### Table of band gap and electron affinity for films that contain aluminium

Calculated with PBEsol+D3(BJ) in SIESTA 5.4.2: band gap and electron affinity for 9 films that contain aluminium. All structures had been relaxed with PBE before these calculations.

```
crystal,crystal structure,film,band gap (eV),electron affinity (eV)
Al2O3(0001),R-3c,6.6 Å,5.0,2.0
LiAlO2(11-20),R-3m,8.5 Å,3.6,2.4
AlN(10-10),wurtzite,5.4 Å,2.6,3.1
AlInAs2(11-20),R3m,8.4 Å,1.3,3.9
Al3Ga2Sb4As(11-20),R3m,8.7 Å,0.8,3.9
AlAs(110),zinc blende,8.1 Å,1.1,4.2
Al3GaAs3P(010),Cm,10.0 Å,0.8,4.5
AlInCdO4(11-20),R3m,8.4 Å,1.1,4.7
AlInHgO4(11-20),R3m,6.7 Å,1.0,4.9
```

Crystals that contain arsenic (4 of them) average 1.0 eV in band gap. The others average 2.7 eV. A larger electron affinity generally goes with a smaller band gap here, though not in every case. One exception: the electron affinity of AlInCdO4(11-20) is larger than that of Al3Ga2Sb4As(11-20), 4.7 eV against 3.9 eV, yet its band gap, 1.1 eV, is larger than 0.8 eV.